### Mean nearest-neighbour distance, formation energy and density across a set of crystals of two elements

For this exercise we calculated the mean nearest-neighbour distance, formation energy and density of 8 crystals of two elements with LDA, using SIESTA, and collected the results in the table. No calculation is behind the mean atomic mass. The formula of each crystal determines it.

| crystal | mean nearest-neighbour distance (Å) | formation energy (eV/atom) | density (g/cm³) | mean atomic mass (u) |
|---|---|---|---|---|
| AlF3 (ReO3 type) | 1.783 | -3.9306 | 3.07 | 20.99 |
| NiSi (rock salt) | 2.328 | -0.0184 | 5.71 | 43.39 |
| MoS2 (R3m) | 2.390 | -1.1947 | 5.25 | 53.36 |
| Ta2O5 (Cmmm) | 1.917 | -3.3237 | 7.81 | 63.13 |
| Cu3Sn (P-6m2) | 2.521 | 0.3962 | 8.91 | 77.34 |
| Ge3Sn (P3m1) | 2.508 | 0.0603 | 5.48 | 84.15 |
| NbMo3 (R-3m) | 2.726 | -0.0786 | 10.13 | 95.19 |
| RhRu3 (Cu3Au type) | 2.654 | 0.0810 | 12.75 | 101.53 |

No crystal in the table exceeds Cu3Sn in formation energy (0.3962 eV/atom), and none falls below AlF3 (-3.9306 eV/atom). Crystals with a higher formation energy mostly have a larger mean nearest-neighbour distance as well, although this is a tendency rather than a strict rule. A counterexample is found in Cu3Sn and NbMo3: 0.3962 eV/atom against -0.0786 eV/atom in formation energy, so Cu3Sn has the higher formation energy, but 2.521 Å against 2.726 Å in mean nearest-neighbour distance, so its mean nearest-neighbour distance is smaller.